## Calculated band gaps of crystals that contain tin

Using RPBE in ABINIT, I worked out the band gaps for 7 crystals that contain tin, and these calculated values make up the table below. All structures had first been relaxed with PBE, and these relaxed structures were then used for the calculations. The mean atomic mass in the table is not a calculated result, as it follows directly from the chemical formula.

```
crystal	band gap (eV)	mean atomic mass (u)
GeSnO4 (Cmmm)	0.699	43
Ge2SnN4 (Imma)	0.617	46
SnO2 (C2/c)	1.150	50
SnO2 (Pna2_1)	2.251	50
ZnSnN2 (P3m1)	0.000	53
SiSn (Imm2)	0.000	73
Hf2SnN4 (Imma)	1.550	76
```

The mean band gap is 1.367 eV for the 3 crystals that contain oxygen and 0.542 eV for all the others. For these crystals, the mean atomic mass and the band gap seem to vary independently of each other. With RPBE, calculated band gaps tend to be smaller than the measured values.